## Films that contain titanium: work function, density of states near the Fermi level and surface energy

All values in the table are calculated results: the work function, density of states near the Fermi level and surface energy of 9 films that contain titanium, obtained with PBE in Quantum ESPRESSO.

| crystal | crystal structure | film | work function (eV) | DOS within 0.2 eV of the Fermi level (states/eV per atom) | surface energy (J/m²) |
|---|---|---|---|---|---|
| TiNbSi2Ge2(100) | C2 | 6.4 Å | 4.23 | 0.561 | 1.7 |
| TiAl2Cu(100) | Imm2 | 4.1 Å | 4.13 | 1.213 | 1.5 |
| Ti2O3(0001) | R-3c | 9.3 Å | 3.21 | 1.051 | 1.5 |
| TiAl(11-20) | WC type | 10.1 Å | 3.44 | 0.854 | 1.5 |
| Ti2N(001) | I4_1/amd | 8.9 Å | 3.56 | 0.579 | 1.9 |
| TiNbB2(100) | Pmn2_1 | 7.7 Å | 3.86 | 0.598 | 3.3 |
| TiMo2(010) | Fmmm | 9.1 Å | 4.53 | 1.098 | 2.4 |
| Ti2NbN3(010) | Immm | 4.3 Å | 2.80 | 0.596 | 1.2 |
| NaTiO2(11-20) | R-3m | 4.5 Å | 2.10 | 0.171 | 1.0 |

When we compare the work function with the surface energy, we see that a larger work function usually comes with a higher surface energy. This does not hold for TiNbSi2Ge2(100) and TiNbB2(100), though: the work function of TiNbSi2Ge2(100) is larger (4.23 eV compared with 3.86 eV), yet its surface energy is lower than that of TiNbB2(100) (1.7 J/m² compared with 3.3 J/m²). Looking at the work function, the two ends are TiMo2(010) (4.53 eV) and NaTiO2(11-20) (2.10 eV).